### Formation energy, lattice parameter a, Fermi velocity and density of states near the Fermi level of selected crystals of the Cu3Au type

Calculated values of formation energy, lattice parameter a, Fermi velocity and density of states near the Fermi level are tabulated for 6 crystals of the Cu3Au type. The method is AM05 and the program SIESTA 5.4.2.

```
crystal,formation energy (eV/atom),a (Å),mean Fermi velocity (×10⁵ m/s),DOS within 0.2 eV of the Fermi level (states/eV per atom)
Ni3Au,0.14,3.6324,2.1,1.730
Co3Au,0.23,3.6386,3.3,1.138
VZn3,-0.08,3.7435,3.9,0.448
AuPt3,0.07,3.9556,4.1,1.013
Cu3Au,-0.02,3.7121,8.9,0.287
MgAg3,-0.16,4.1032,12.4,0.278
```

MgAg3 has the largest lattice parameter a in the table (4.1032 Å) and Ni3Au the smallest (3.6324 Å). The lattice parameter a and the Fermi velocity tend to rise together. The tendency does not hold for VZn3 and Cu3Au. Although VZn3 has the larger lattice parameter a of the two (3.7435 Å, 3.7121 Å), its Fermi velocity of 3.9 ×10⁵ m/s is lower than the 8.9 ×10⁵ m/s of Cu3Au.